Crystals of space group C2/c: minimum direct gap and lattice parameter c

For 11 crystals of space group C2/c, minimum direct gap and lattice parameter c were calculated with PBE using the unnamed plane-wave code and are tabulated below.

```
crystal,minimum direct gap (eV),c (Å)
GaAuS3,0.494,6.9963
FeHO2,0.547,6.2585
AgAsO3,0.983,5.2028
YScGaN3,0.983,5.7108
NaBiO2,1.220,5.9792
KBiO2,1.898,6.0772
ScAlGaN3,2.255,5.2362
AgNbO3,2.380,6.5688
ScTaO4,3.916,4.9569
YTaO4,4.286,5.0939
LaTaO4,4.328,5.1966
```

LaTaO4 has the largest minimum direct gap (4.328 eV), GaAuS3 the smallest minimum direct gap (0.494 eV). As the minimum direct gap rises, the lattice parameter c mostly falls. The trend does not hold for AgNbO3 and AgAsO3. AgNbO3 has the larger minimum direct gap, 2.380 eV against 0.983 eV, but its lattice parameter c is larger, 6.5688 Å against 5.2028 Å. The 3 crystals that contain tantalum have a mean minimum direct gap of 4.177 eV, the others one of 1.345 eV.